Listed are 12 sheets that contain tin with their electron affinity and band gap, all calculated with HSE06@PBE as implemented in GPAW. The crystal structures were relaxed beforehand with rev-vdW-DF2.

| crystal | form | electron affinity (eV) | band gap (eV) |
|---|---|---|---|
| BaSn2PbF8 | single layer | 1.42 | 5.43 |
| CdSnCl4 | 2 layers | 3.50 | 3.85 |
| GeSn3O4 | single layer | 2.35 | 3.76 |
| HfSnO3 | 2 layers | 2.10 | 3.45 |
| SnPbBr4 | 2 layers | 4.02 | 2.96 |
| CdSnP2S6 | 3 layers | 3.72 | 2.25 |
| PtSnSe4 | 2 layers | 4.55 | 1.40 |
| PtSn3Se8 | 2 layers | 4.86 | 1.30 |
| Sn2TeSe | 2 layers | 3.36 | 1.04 |
| GeSnSe2 | 4 layers | 3.89 | 1.01 |
| SnAsSe3 | 2 layers | 4.62 | 0.80 |
| SnSb2Te4 | parallel, Te over a deeper Te | 4.18 | 0.54 |

Among these crystals, the largest band gap belongs to BaSn2PbF8 and the smallest band gap to SnSb2Te4. As a rule, though not strictly, the band gap falls as the electron affinity rises in this table. Compare SnPbBr4 with Sn2TeSe: the electron affinity is 4.02 eV against 3.36 eV, while the band gap is 2.96 eV against 1.04 eV, so the band gap of SnPbBr4 is larger despite its larger electron affinity.